The table below lists maximum gap near the Fermi level, change in volume per atom and distance to the site's neighbours for 8 point defects in crystals that contain antimony. All values were calculated with r2SCAN in VASP 6.6.1.

| crystal | crystal structure | defect | max. gap near the Fermi level (eV) | change in volume (%) | mean distance to neighbours (Å) |
|---|---|---|---|---|---|
| Al2SbP | R3m | Si-doped, cell of 28 atoms | 0.633 | −2.17 | 2.4127 |
| AlIn3Sb2As2 | C2 | 12.5% Si | 0.558 | −1.53 | 2.5646 |
| Al4Ga2Sb3As3 | Cm | 16.7% Se | 0.748 | −1.21 | 2.5805 |
| Al8Sb3As2P3 | P3m1 | Sn-doped, cell of 48 atoms | 0.602 | 0.97 | 2.6069 |
| AlGa3Sb4 | P3m1 | 6.25% Sn | 0.243 | −0.08 | 2.6202 |
| AlGa2InSb3P | Pm | Ge-doped, cell of 32 atoms | 0.345 | 0.60 | 2.6781 |
| Al6SbAs4P | C222 | 12.5% Te | 1.335 | 1.79 | 2.7018 |
| ScPtSb | half-Heusler | Au-doped, cell of 24 atoms | 0.645 | 1.09 | 2.8102 |

Crystals with a larger change in volume per atom mostly have a larger distance to the site's neighbours as well. It is a tendency, not a strict rule. Sn-doped Al8Sb3As2P3 and AlGa3Sb4 with 6.25% Sn go against this. Sn-doped Al8Sb3As2P3 has the larger change in volume per atom, 0.97 % against −0.08 %. Yet its distance to the site's neighbours is smaller, 2.6069 Å against 2.6202 Å.